### Sheets that contain germanium: calculated density of states near the Fermi level and energy above the bulk

We calculated the density of states near the Fermi level and energy above the bulk of 10 sheets that contain germanium with rev-vdW-DF2 in Quantum ESPRESSO 7.5. The results are collected in the table.

| crystal | form | DOS within 0.2 eV of the Fermi level (states/eV per atom) | energy above the bulk (J/m²) |
|---|---|---|---|
| GeSe2 | 4 layers | 0.299 | 0.310 |
| GeTe3S | 2 layers | 0.293 | 0.368 |
| VGe2As | 2 layers | 0.550 | 0.707 |
| VInGeC | single layer | 0.479 | 0.543 |
| GePbTeC | 3 layers | 0.242 | 0.546 |
| GaGeSbTe4 | single layer | 0.438 | 0.400 |
| Ge2PbC3 | single layer | 0.172 | 0.477 |
| GaGeBiTe4 | 2 layers | 0.262 | 0.399 |
| ZnGeSb2 | 2 layers | 0.369 | 0.555 |
| GeSnPbTe4 | single layer | 0.579 | 0.443 |

Among these crystals, the density of states near the Fermi level is highest for GeSnPbTe4, at 0.579 states/eV per atom, and lowest for Ge2PbC3, at 0.172 states/eV per atom. For these crystals, the density of states near the Fermi level and the energy above the bulk appear unrelated.